The table below lists the density, band gap, formation energy and lattice parameter a of 6 crystals of space group P6_3/mmc that contain hydrogen. All values were calculated with PBEsol in GPAW 26.7.0.

```
crystal	density (g/cm³)	band gap (eV)	formation energy (eV/atom)	a (Å)
Ba3ReH7	5.131	0.32	-0.40	5.740
Sr3ReH7	4.602	0.79	-0.47	5.429
Ca3ReH7	3.752	1.33	-0.52	5.150
CaReH9	4.481	3.00	-0.28	4.800
Mg3ReH7	4.203	2.56	-0.30	4.786
BaH2	4.758	1.56	-0.54	4.393
```

The band gap ranges from 0.32 eV for Ba3ReH7 to 3.00 eV for CaReH9. Broadly, the lattice parameter a moves against the band gap: a larger band gap mostly goes with a smaller lattice parameter a. Compare CaReH9 with BaH2: the band gap of CaReH9 is larger (3.00 eV against 1.56 eV), while its lattice parameter a is larger (4.800 Å against 4.393 Å). This runs against the tendency. Consider Mg3ReH7 2.56 eV, Ca3ReH7 1.33 eV, Sr3ReH7 0.79 eV, Ba3ReH7 0.32 eV. Here one element moves down its group while the rest stay the same, and the band gap decreases each time.